Calculated effective electron mass, band gap and volume per atom for crystals of space group Cm

The table lists 6 crystals of space group Cm with their effective electron mass, band gap and volume per atom. I calculated all values with rev-vdW-DF2 in Quantum ESPRESSO.

```
crystal    electron mass (mₑ)  band gap (eV)  volume per atom (Å³)
Ge4Te2SeS               0.250           0.43                25.236
Ge8Se7S                 0.239           0.74                23.149
WMoTe2S2                0.550           0.84                22.295
GaInS2                  0.275           1.29                22.150
MgSn3O4                 0.391           1.26                15.947
AlB4N5                  0.883           1.97                 9.309
```

The volume per atom and the effective electron mass tend to move in opposite directions in this table. Ge4Te2SeS and Ge8Se7S do not fit the tendency. With 25.236 Å³ against 23.149 Å³, Ge4Te2SeS has the larger volume per atom, while its effective electron mass of 0.250 mₑ is larger than the 0.239 mₑ of Ge8Se7S. AlB4N5 has the largest effective electron mass here (0.883 mₑ), while Ge8Se7S has the smallest (0.239 mₑ). WMoTe2S2 and GaInS2 have nearly the same volume per atom (22.295 Å³ and 22.150 Å³), but clearly different effective electron masses: 0.550 mₑ and 0.275 mₑ.